### Computed density, effective electron mass and band gap for selected crystals that contain bromine

For this exercise, the density, effective electron mass and band gap of 9 crystals that contain bromine were calculated with PBE+D3(BJ), using the unnamed plane-wave code, and collected in the table below.

<table>
<tr><th>crystal</th><th>structure</th><th>density (g/cm³)</th><th>electron mass (mₑ)</th><th>band gap (eV)</th></tr>
<tr><td>Au2BrF</td><td>I4_1md</td><td>9.233</td><td>0.908</td><td>0.78</td></tr>
<tr><td>AuBr</td><td>P4_2/ncm</td><td>8.415</td><td>0.727</td><td>1.52</td></tr>
<tr><td>Li3AgAuBr5</td><td>Imm2</td><td>5.621</td><td>0.402</td><td>0.92</td></tr>
<tr><td>NbBr5</td><td>I4/m</td><td>4.438</td><td>0.972</td><td>1.05</td></tr>
<tr><td>Cd2BrCl3</td><td>P3m1</td><td>4.371</td><td>0.347</td><td>2.88</td></tr>
<tr><td>LiBiBr2Cl2</td><td>Cmmm</td><td>4.368</td><td>0.584</td><td>2.63</td></tr>
<tr><td>ZnCd3Br2Cl6</td><td>P3m1</td><td>4.276</td><td>0.344</td><td>2.87</td></tr>
<tr><td>As4Se2S2BrCl3</td><td>Pm</td><td>4.212</td><td>0.394</td><td>1.23</td></tr>
<tr><td>Zn3CdBr2Cl6</td><td>P3m1</td><td>4.065</td><td>0.364</td><td>3.11</td></tr>
</table>

As a rule, though not without exceptions, the crystals with the larger effective electron mass were those with the smaller band gap. For AuBr compared with Li3AgAuBr5, the tendency was reversed. The effective electron mass was 0.727 mₑ against 0.402 mₑ, while the band gap was 1.52 eV against 0.92 eV, so AuBr had the larger effective electron mass and still the larger band gap.

Calculations of this kind did not show whether all of these crystals can be made, and some of them exist only on paper.